Each of the 9 point defects in crystals that contain aluminium below is given with its distance to the site's neighbours and change in volume per atom. These were calculated with PET-MAD-S 1.6 in UPET 0.3.1.

| crystal | crystal structure | defect | mean distance to neighbours (Å) | change in volume (%) |
|---|---|---|---|---|
| Al5GaN6 | Cm | 5.56% O | 1.959 | −0.2 |
| MgAl2Se2S2 | I4_1md | 25% Cl | 2.692 | 2.3 |
| LaAlNi4 | P-6m2 | Cd-doped, cell of 36 atoms | 2.570 | 1.1 |
| AlAg | P3m1 | 6.25% Zn | 2.844 | −0.1 |
| Al3Ga2 | C2/m | Li-doped, cell of 40 atoms | 2.828 | −0.3 |
| TiTaAl2 | Pmmm | Mo-doped, cell of 32 atoms | 2.820 | −0.6 |
| AlGa2InSe6 | R3 | Co-doped, cell of 30 atoms | 2.445 | −1.8 |
| Al5CuWMo | P4/mmm | 10% Ge | 2.749 | −0.2 |
| Al2PN | R3m | 7.14% Si | 1.801 | −0.4 |

Knowing the distance to the site's neighbours of a crystal here says little about its change in volume per atom. Averaged over the 3 crystals that contain gallium, the change in volume per atom is −0.8 %. For the others it is 0.3 %. The change in volume per atom ranges from −1.8 % for Co-doped AlGa2InSe6 to 2.3 % for MgAl2Se2S2 with 25% Cl.